**Table of effective electron mass, band gap and electronic permittivity for crystals that contain germanium**

Table lists 16 crystals that contain germanium with effective electron mass, band gap and electronic permittivity, calculated with r2SCAN in the unnamed plane-wave code.

```
crystal         structure  electron mass (mₑ)  band gap (eV)  electronic relative permittivity
Ge2SnN4             I-42d                0.17          1.496                             5.840
HfGe5N8               I-4                0.24          1.925                             5.672
TaIrGe       half-Heusler                0.28          1.172                            16.467
SiGeSnN4               Pm                0.29          2.223                             4.915
Cs2Ge2O3             R-3m                0.30          1.450                             4.140
Ca2SiGeO6           Fm-3m                0.32          3.001                             3.709
GeC                   R3m                0.35          2.280                             7.583
HfGeO4               Cmmm                0.37          2.263                             4.320
GeSn3Se2S6             P1                0.37          2.212                             5.382
Si3Ge3N8               Pm                0.37          3.871                             4.359
GeSnSeS3               P1                0.38          2.335                             5.486
SrAlGaGe2O8            P3                0.43          4.073                             2.733
HfGeO4           I4_1/amd                0.47          5.057                             3.995
SiGeO4                 P2                0.51          5.109                             2.637
TiGeO4               Cmmm                0.64          1.712                             5.380
Sr2HfGeO6           Fm-3m                0.89          5.376                             4.004
```

Range of electronic permittivity: from 2.637 for SiGeO4 to 16.467 for TaIrGe. Crystals with a higher electronic permittivity mostly have a smaller band gap. GeC vs Cs2Ge2O3: the electronic permittivity of GeC is higher (7.583 vs 4.140), its band gap larger (2.280 eV vs 1.450 eV). Contrary to the trend. The 8 crystals that contain oxygen average 3.865 in electronic permittivity. The others average 6.963.